Calculated mean nearest-neighbour distance and density of crystals of space group I-43m

We used UPET with PET-OMat-S to calculate the mean nearest-neighbour distance and density of 12 crystals of space group I-43m. The table shows the values. The mean atomic mass follows directly from the formula and was not calculated.

```
crystal   mean atomic mass (u)  mean nearest-neighbour distance (Å)  density (g/cm³)
Tl3AsSe4                125.49                                2.714            6.423
NbTl3Se4                127.74                                2.751            6.495
Na3AsS4                  34.02                                2.468            2.499
TaTl3Se4                138.75                                2.749            7.002
Co                       58.93                                2.305            8.884
GaIn3P4                  67.26                                2.554            5.464
Cr                       52.00                                2.357            7.290
Na3NbS4                  36.26                                2.547            2.571
VTl3Se4                 122.50                                2.649            6.569
Na3TaSe4                 70.73                                2.675            4.381
Na3NbSe4                 59.72                                2.679            3.718
Si                       28.09                                2.359            2.079
```

There is a tendency for the mean atomic mass to increase with the mean nearest-neighbour distance. Na3AsS4 and Co go against this tendency. The mean nearest-neighbour distance of Na3AsS4 is larger (2.468 Å against 2.305 Å), yet its mean atomic mass is lower (34.02 u against 58.93 u). The mean nearest-neighbour distance is largest for NbTl3Se4 and smallest for Co. Down the group, the mean nearest-neighbour distance does not change in one direction: VTl3Se4 2.649 Å, NbTl3Se4 2.751 Å, TaTl3Se4 2.749 Å.